This step of the workflow collects the lattice parameter a and basal-plane Drude plasma energy of 16 crystals of space group R3m, each calculated with r2SCAN using the unnamed code.

```
crystal,a (Å),basal-plane Drude plasma energy (eV)
BaZn2Ni,4.299,5.26
In2SbN,3.956,3.92
Zr2CN,3.556,3.83
VWC2,3.237,4.96
VMoC2,3.228,4.63
ZrTiC,3.217,3.96
ZrNbCN,3.208,6.87
WGeC2,3.180,4.07
VWCS,3.162,5.18
TaNbCN,3.144,7.98
TaMoCN,3.118,6.60
MoSiC2,3.105,3.40
TaNbVC2,3.090,4.71
VWCO,3.088,6.16
TiMoN,2.968,4.47
VWN,2.822,3.90
```

Of the crystals in the table, TaNbCN has the highest basal-plane Drude plasma energy, at 7.98 eV, and MoSiC2 has the lowest, at 3.40 eV. For these crystals, the basal-plane Drude plasma energy does not follow the lattice parameter a in any clear way. The crystals WGeC2 and TaNbCN have nearly the same lattice parameter a, 3.180 Å and 3.144 Å, but clearly different values of the basal-plane Drude plasma energy, 4.07 eV and 7.98 eV.